For 12 films with (111) faces we computed the surface energy and mean nearest-neighbour distance with PET-OMAD-S in UPET, and the results are collected in the table.

| crystal | crystal structure | film | surface energy (J/m²) | mean nearest-neighbour distance (Å) |
|---|---|---|---|---|
| W(111) | bcc | 4.6 Å | 3.85 | 2.50 |
| Ta(111) | bcc | 4.7 Å | 3.02 | 2.60 |
| Ta3Cu(111) | Cu3Au type | 4.6 Å | 2.41 | 2.71 |
| Rh2P(111) | antifluorite | 15.8 Å | 1.93 | 2.36 |
| Pt(111) | fcc | 6.9 Å | 1.63 | 2.77 |
| Cu3Au(111) | Cu3Au type | 8.6 Å | 1.38 | 2.58 |
| HgPt3(111) | Cu3Au type | 11.5 Å | 1.17 | 2.77 |
| Sc3Sn(111) | Cu3Au type | 5.1 Å | 1.15 | 3.03 |
| Al3Cu(111) | Cu3Au type | 11.2 Å | 0.89 | 2.67 |
| LiAu3(111) | Cu3Au type | 4.6 Å | 0.87 | 2.79 |
| YSn3(111) | Cu3Au type | 13.4 Å | 0.48 | 3.17 |
| Rb2SbCl6(111) | Fm-3m | 17.5 Å | 0.05 | 2.73 |

Among these crystals, Rb2SbCl6(111) has the lowest surface energy, 0.05 J/m², while W(111) has the highest surface energy, 3.85 J/m². The surface energy and the mean nearest-neighbour distance broadly run against each other here. Where the surface energy is higher, the mean nearest-neighbour distance is mostly smaller. Compare Sc3Sn(111) with Rb2SbCl6(111). Although Sc3Sn(111) has a higher surface energy (1.15 J/m² versus 0.05 J/m²), its mean nearest-neighbour distance is larger (3.03 Å versus 2.73 Å). Pt(111) and Al3Cu(111) do not follow the tendency either. With 1.63 J/m² for Pt(111) and 0.89 J/m² for Al3Cu(111), the surface energy is higher for Pt(111), while the mean nearest-neighbour distance is larger for Pt(111), at 2.77 Å against 2.67 Å.